For 8 crystals that contain gold, we calculated the formation energies with PBE, using CP2K. The results are collected in the table below. The mean atomic mass needs no calculation, since it follows from the chemical formula alone.

```
crystal            mean atomic mass (u)  formation energy (eV/atom)
InAuSn2 (Heusler)                   137                       0.061
NiAuSn2 (P-3m1)                     123                      −0.178
CsAuBr3 (C2/m)                      114                      −1.034
ScAuGe (P4_222)                     105                      −0.344
ZnAuGe2 (Pmn2_1)                    102                       0.104
CuAuP (P4/nmm)                       97                       0.223
TaAuO4 (P2/c)                        74                      −1.530
Ag2AuAsO4 (I-42m)                    69                      −0.360
```

Of all entries, CuAuP shows the highest formation energy and TaAuO4 the lowest, at 0.223 eV/atom and −1.530 eV/atom respectively. For these crystals, knowing the mean atomic mass says little about the formation energy.